Calculations with WC in FLEUR gave the band gaps of 8 crystals that contain oxygen. The table shows the results. The geometries come from an earlier relaxation with PBEsol. The mean atomic mass is set by the formula of each crystal. The calculations do not affect it.

| crystal | band gap (eV) | mean atomic mass (u) |
|---|---|---|
| Ta2O5 (Cmmm) | 2.183 | 63.13 |
| ScCuTeO (Pmm2) | 0.000 | 63.03 |
| ZrHf3O8 (P-42m) | 4.336 | 62.89 |
| ZrHfO4 (Cmmm) | 3.638 | 55.62 |
| InCuO2 (R-3m) | 0.349 | 52.59 |
| MnCoAg2O4 (P-3m1) | 0.000 | 49.20 |
| KLaTi2O6 (P4/mmm) | 1.842 | 36.97 |
| MgZnO2 (Cm) | 1.782 | 30.42 |

There is no clear trend between the band gap and the mean atomic mass among these crystals.